Worked example: outward shift of the neighbours and defect formation energy of point defects in crystals that contain antimony

Let us work through a set of 14 point defects in crystals that contain antimony. Their outward shift of the neighbours and defect formation energy were calculated with MACE at the MACE-MPA-0+D3(BJ) level and are listed below.

```
crystal      crystal structure                                                                  defect  mean outward shift of neighbours (Å)  defect formation energy (eV)
Al7Sb2As2P3                R3m                              Sb vacancy (site 1 of 2), cell of 55 atoms                                  −0.5                         1.858
Bi3SbTe6                   R3m                              Te vacancy (site 4 of 6), cell of 29 atoms                                  −0.2                         1.561
AlGaSbAs                   R3m  Al vacancy, +0.8% biaxial strain in the (0001) plane, cell of 27 atoms                                  −0.2                         2.044
ScSb3Te2Se4                R3m                              Sb vacancy (site 2 of 3), cell of 29 atoms                                  −0.2                         1.283
Sb2Te2O                   C2/m                       Sb-on-Te antisite (site 2 of 2), cell of 30 atoms                                  −0.1                         0.788
Sb4Te5Se                     –                Se-on-Te antisite (site 2 of 3), sheet, cell of 20 atoms                                   0.0                        −0.263
AlIn3SbP3                  R3m                                      P-on-Al antisite, cell of 32 atoms                                   0.0                         2.335
Sb2TeSe                   P3m1                              Sb vacancy (site 1 of 6), cell of 35 atoms                                   0.0                         0.818
BiSbTe3                   R-3m                                     Bi-on-Sb antisite, cell of 30 atoms                                   0.0                        −0.253
Li2NbSbO6                   R3                                     Li-on-Nb antisite, cell of 40 atoms                                   0.1                        10.635
MgSb2O6               P4_2/mnm                               O vacancy (site 1 of 2), cell of 35 atoms                                   0.1                         4.102
Sb4Te3S3                    P1               S-on-Sb antisite (next to 2 S and 4 Te), cell of 40 atoms                                   0.1                         0.930
Mg6BiSbAs2                  C2                       Sb-on-As antisite (site 1 of 2), cell of 30 atoms                                   0.1                         0.741
Al3Sb2As                  Imm2                                     Sb-on-As antisite, cell of 30 atoms                                   0.2                         0.653
```

In this set of crystals, knowing the outward shift of the neighbours tells us little about the defect formation energy. The highest defect formation energy in the table belongs to the Li-on-Nb antisite in Li2NbSbO6 (10.635 eV). The lowest belongs to the Se-on-Te antisite in Sb4Te5Se (−0.263 eV). Among the crystals, 3 contain oxygen. Their defect formation energy averages 5.175 eV, and that of the other crystals averages 1.064 eV. All defects here are neutral. Their energies refer to atoms exchanged with the pure elements.